Below are PBEsol results for 6 crystals that contain oxygen. The calculations were run in Quantum ESPRESSO 7.5 and give the volume per atom, lattice thermal conductivity at 300 K, minimum optical phonon frequency and static permittivity of each crystal.

| crystal | volume per atom (Å³) | lattice thermal conductivity at 300 K (W/(m K)) | min. optical phonon at Γ (cm⁻¹) | static relative permittivity |
|---|---|---|---|---|
| GeO2 (I4_1/amd) | 10.5 | 31.3 | 192 | 12 |
| LaClO (P4/nmm) | 18.9 | 5.1 | 115 | 15 |
| NaScO2 (R-3m) | 11.6 | 11.7 | 167 | 16 |
| B6O (R-3m) | 7.3 | 239.3 | 370 | 6 |
| LiGeBO4 (I-4) | 10.0 | 19.4 | 231 | 7 |
| MgAl2O4 (spinel) | 9.5 | 33.6 | 253 | 8 |

Of all crystals listed, B6O has the highest minimum optical phonon frequency (370 cm⁻¹). LaClO has the lowest minimum optical phonon frequency (115 cm⁻¹). Sorting the crystals by volume per atom gives exactly the reverse of their order by minimum optical phonon frequency.